## Computed lattice parameter a, elastic constant C12 and Young's modulus, crystals of space group P4mm that contain nitrogen

Calculated values of lattice parameter a, elastic constant C12 and Young's modulus follow for 11 crystals of space group P4mm that contain nitrogen. Method: PET-OMat-S. Program: UPET. Whether every one of these crystals can actually be made is not something these calculations reveal. Some are known only on paper.

```
crystal     a (Å)  C12 (GPa)  Young's modulus (GPa)
Sr2GaAsN4  3.8553     138.04                  96.49
TiNbCr2N2  3.0200     183.01                 365.45
V2CrWN2    2.9299     187.55                 336.42
HfNb2WN2   3.1742     188.48                 183.91
TaNbV2CN3  3.0296     231.05                 308.10
Ta3V3N4    3.0357     255.89                 256.14
ZrHf2MoN4  3.1949     265.29                 265.53
TaWMo2N2   3.0811     278.98                 376.73
ZrTaNb2N4  3.1233     281.44                 277.34
TiTaNb2N4  3.0702     284.44                 309.80
NbCr2MoN2  3.0053     308.79                 357.81
```

On the whole, the lattice parameter a is smaller where the Young's modulus is higher. One exception: TaWMo2N2 has a higher Young's modulus than V2CrWN2, 376.73 GPa against 336.42 GPa, but a larger lattice parameter a, 3.0811 Å against 2.9299 Å.